Computed elastic constant C44, elastic constant C13 and elastic constant C12 of selected crystals of space group I4/mcm

The elastic constant C44, elastic constant C13 and elastic constant C12 of 9 crystals of space group I4/mcm were computed with UPET, using PET-OMat-S, and are shown in the following table. The mean atomic mass in the table is not a result of the calculations. It follows directly from the formula.

| crystal | mean atomic mass (u) | C44 (GPa) | C13 (GPa) | C12 (GPa) |
|---|---|---|---|---|
| TlSe | 142 | 4.9 | 10.78 | 13.28 |
| CuIr2 | 149 | 72.4 | 199.96 | 216.91 |
| CrFe4SiB2 | 41 | 130.5 | 130.85 | 125.11 |
| InTlTe2 | 144 | 6.2 | 8.64 | 15.23 |
| Al3Mo5 | 70 | 70.9 | 97.07 | 112.94 |
| La3In4Cl | 114 | 37.0 | 33.49 | 18.83 |
| MnCo2 | 58 | 66.9 | 154.76 | 192.54 |
| Co2Ni | 59 | 61.3 | 121.23 | 221.10 |
| VMo4Si2Ge | 70 | 95.3 | 137.05 | 157.03 |

- The highest elastic constant C44 in the table belongs to CrFe4SiB2, at 130.5 GPa. The lowest belongs to TlSe, at 4.9 GPa.
- There is a tendency for the elastic constant C44 to be higher when the elastic constant C13 is higher.
- The tendency does not hold for CuIr2 and CrFe4SiB2. With 199.96 GPa against 130.85 GPa, CuIr2 has the higher elastic constant C13, but with 72.4 GPa against 130.5 GPa, its elastic constant C44 is lower.